Log entry: minimum optical phonon frequency, maximum zone-centre phonon frequency without LO shift and volume per atom of crystals that contain gallium

The numbers in this table are calculated, not measured: minimum optical phonon frequency, maximum zone-centre phonon frequency without LO shift and volume per atom for 9 crystals that contain gallium, from PET-OMat-S runs in UPET.

```json
[
  {"crystal": "CrGa2B2", "structure": "Imm2", "min. optical phonon at Γ (cm⁻¹)": 103.0, "max. phonon at Γ, no LO shift (cm⁻¹)": 942.7, "volume per atom (Å³)": 11.69},
  {"crystal": "GaIn2SbN4", "structure": "Cm", "min. optical phonon at Γ (cm⁻¹)": 49.3, "max. phonon at Γ, no LO shift (cm⁻¹)": 584.6, "volume per atom (Å³)": 15.52},
  {"crystal": "Ga2InBSb4", "structure": "P3m1", "min. optical phonon at Γ (cm⁻¹)": 14.7, "max. phonon at Γ, no LO shift (cm⁻¹)": 494.0, "volume per atom (Å³)": 28.51},
  {"crystal": "Y2AlGaCo8", "structure": "Cmmm", "min. optical phonon at Γ (cm⁻¹)": 75.0, "max. phonon at Γ, no LO shift (cm⁻¹)": 374.3, "volume per atom (Å³)": 14.27},
  {"crystal": "AlGa3BiAs3", "structure": "Pm", "min. optical phonon at Γ (cm⁻¹)": 36.0, "max. phonon at Γ, no LO shift (cm⁻¹)": 334.5, "volume per atom (Å³)": 26.08},
  {"crystal": "Ga3In3As5P", "structure": "Pmm2", "min. optical phonon at Γ (cm⁻¹)": 42.7, "max. phonon at Γ, no LO shift (cm⁻¹)": 311.4, "volume per atom (Å³)": 26.13},
  {"crystal": "LuGaAsP", "structure": "Pmm2", "min. optical phonon at Γ (cm⁻¹)": 56.2, "max. phonon at Γ, no LO shift (cm⁻¹)": 298.1, "volume per atom (Å³)": 26.59},
  {"crystal": "AlGa2Bi3", "structure": "P6_3mc", "min. optical phonon at Γ (cm⁻¹)": 19.3, "max. phonon at Γ, no LO shift (cm⁻¹)": 265.8, "volume per atom (Å³)": 33.84},
  {"crystal": "Na9Ga4", "structure": "Cmcm", "min. optical phonon at Γ (cm⁻¹)": 15.2, "max. phonon at Γ, no LO shift (cm⁻¹)": 186.8, "volume per atom (Å³)": 26.85}
]
```

There is a general tendency for a higher minimum optical phonon frequency to come with a smaller volume per atom. LuGaAsP and AlGa3BiAs3 don't fit this. The minimum optical phonon frequency of LuGaAsP is higher (56.2 cm⁻¹ vs. 36.0 cm⁻¹), but its volume per atom of 26.59 Å³ is larger than the 26.08 Å³ of AlGa3BiAs3. Of all crystals in the table, AlGa2Bi3 has the largest volume per atom (33.84 Å³) and CrGa2B2 the smallest volume per atom (11.69 Å³).